### Overview of maximum atomic spin moment and maximum gap near the Fermi level for point defects in crystals that contain oxygen

The table below gives the maximum atomic spin moment and maximum gap near the Fermi level of 12 point defects in crystals that contain oxygen, all calculated with DD-RSH-CAM in the unnamed plane-wave code. I should mention that the crystal structures were relaxed beforehand with HSE06, not with the method used here.

| crystal | crystal structure | defect | max. spin moment of an atom (μB) | max. gap near the Fermi level (eV) |
|---|---|---|---|---|
| Mg2V2O7 | C2/m | O vacancy (4-fold site), cell of 32 atoms | 0.815 | 5.140 |
| SnO2 | Pbcn | 25% Mn | 3.028 | 4.572 |
| In2Ge2O7 | C2/m | B-doped, cell of 33 atoms | 0.454 | 4.297 |
| Li7TaO6 | R3 | Zn-doped, cell of 28 atoms | 0.109 | 4.259 |
| In2Si2O7 | C2/m | Fe-doped, cell of 44 atoms | 3.807 | 3.395 |
| Ba2SnO4 | I4/mmm | Nb-doped, cell of 35 atoms | 0.560 | 3.342 |
| ZrSiO4 | I4_1/amd | As-doped, cell of 48 atoms | 0.341 | 3.215 |
| MnNiHO3 | Cmc2_1 | Ag-doped, cell of 24 atoms | 3.574 | 2.833 |
| PbTiO3 | P2_1/m | Bi-doped, cell of 30 atoms | 0.178 | 2.447 |
| TiO2 | I4_1/amd | Bi-doped, cell of 30 atoms | 0.174 | 2.152 |
| LaCO | C2/m | P-doped, cell of 24 atoms | 0.237 | 1.945 |
| Nb2O5 | C2/c | Fe-doped, cell of 28 atoms | 3.878 | 1.820 |

The maximum gap near the Fermi level and the maximum atomic spin moment seem to vary quite independently of each other in these crystals. The maximum gap near the Fermi level hardly differs between Fe-doped In2Si2O7 (3.395 eV) and Nb-doped Ba2SnO4 (3.342 eV), whereas the maximum atomic spin moment does: 3.807 μB for Fe-doped In2Si2O7, 0.560 μB for Nb-doped Ba2SnO4.